### Crystals of space group Cmcm that contain oxygen: calculated band gap and volume per atom

The following table summarizes the band gap and volume per atom of 8 crystals of space group Cmcm that contain oxygen, as calculated with VASP at the LDA level. The values of the mean atomic mass follow from the formula of each crystal and are not computed quantities.

```
crystal  band gap (eV)  mean atomic mass (u)  volume per atom (Å³)
LaPO4              4.2                 38.98                11.169
La3NbO7            2.8                 56.51                14.264
MgSn2O5            2.1                 42.71                12.768
CrNiO4             0.0                 29.11                10.466
LiTa2O5            0.0                 56.10                13.388
LiNb2O5            0.0                 34.09                12.084
SrRuO3             0.0                 47.34                11.562
CoHO2              0.0                 22.98                 7.317
```

Crystals with a higher mean atomic mass tend to have a larger volume per atom as well. An exception is found for LaPO4 and LiNb2O5. The mean atomic mass of LaPO4 is higher (38.98 u against 34.09 u), yet its volume per atom is smaller (11.169 Å³ against 12.084 Å³). Of all entries, La3NbO7 shows the largest volume per atom (14.264 Å³) and CoHO2 the smallest (7.317 Å³).